The table lists the density of states near the Fermi level and work function of 10 films that contain titanium, as calculated with r2SCAN in VASP. The crystal structures had previously been relaxed with PBE.

| crystal | crystal structure | film | DOS within 0.2 eV of the Fermi level (states/eV per atom) | work function (eV) |
|---|---|---|---|---|
| Ti5Se2S3(11-20) | – | 8 Å, Se at the surface | 0.339 | 3.89 |
| Ti3CN2(10-10) | P-3m1 | 7.9 Å | 0.405 | 3.98 |
| TiVC2(10-10) | R-3m | 5.2 Å | 0.518 | 4.13 |
| TiPtSiGe(010) | Pmc2_1 | 6.5 Å | 0.518 | 4.80 |
| Ti2CN(10-10) | P-3m1 | 7.8 Å | 0.594 | 2.92 |
| TiRu(110) | CsCl type | 6.5 Å | 0.662 | 4.63 |
| TiS(11-20) | – | 8 Å, S at the surface | 0.666 | 3.66 |
| TiTaRu2(110) | P4/mmm | 6.6 Å | 0.735 | 4.65 |
| TiCoSi(001) | Pnma | 10.3 Å | 0.984 | 3.73 |
| TiMo2(010) | Fmmm | 9.1 Å | 0.995 | 4.58 |

With 0.995 states/eV per atom, the density of states near the Fermi level of TiMo2(010) is the highest in the table. That of Ti5Se2S3(11-20), 0.339 states/eV per atom, is the lowest. Within this set, the work function gives no clear indication of the density of states near the Fermi level. Although the work function is almost equal for TiS(11-20) (3.66 eV) and TiCoSi(001) (3.73 eV), the density of states near the Fermi level differs markedly, being 0.666 states/eV per atom and 0.984 states/eV per atom respectively. Averaged over the 3 crystals that contain carbon, the density of states near the Fermi level is 0.506 states/eV per atom, compared with 0.700 states/eV per atom for the rest of the table.